This table holds calculated elastic constant C11, density of states near the Fermi level and bulk modulus for 9 crystals that contain aluminium. The method was HSE06, and the program was the unnamed code.

```
crystal        structure  C11 (GPa)  DOS within 0.2 eV of the Fermi level (states/eV per atom)  bulk modulus (GPa)
AlRu3W2           P4/mmm        437                                                       0.63              294.52
NbAl5Co4          P4/mmm        372                                                       0.27              190.61
Al4Co2CuRu        I4/mmm        345                                                       0.17              186.85
Al3Co           P6_3/mmc        257                                                       0.14              142.75
TiAl5Ir           P4/mmm        248                                                       0.30              128.54
Al2Co       antifluorite        208                                                       0.49              128.45
ZrHfAl4            F-43m        271                                                       0.23              123.18
LaAlGa             P-6m2        163                                                       0.43               68.25
BaMgAl3            I-4m2         83                                                       0.29               47.57
```

Broadly, bulk modulus rises with elastic constant C11. ZrHfAl4 and TiAl5Ir go against this tendency. The elastic constant C11 of ZrHfAl4 is 271 GPa and that of TiAl5Ir is 248 GPa, but the bulk modulus of ZrHfAl4, 123.18 GPa, is lower than that of TiAl5Ir, 128.54 GPa. The highest bulk modulus is that of AlRu3W2, at 294.52 GPa, and the lowest is that of BaMgAl3, at 47.57 GPa.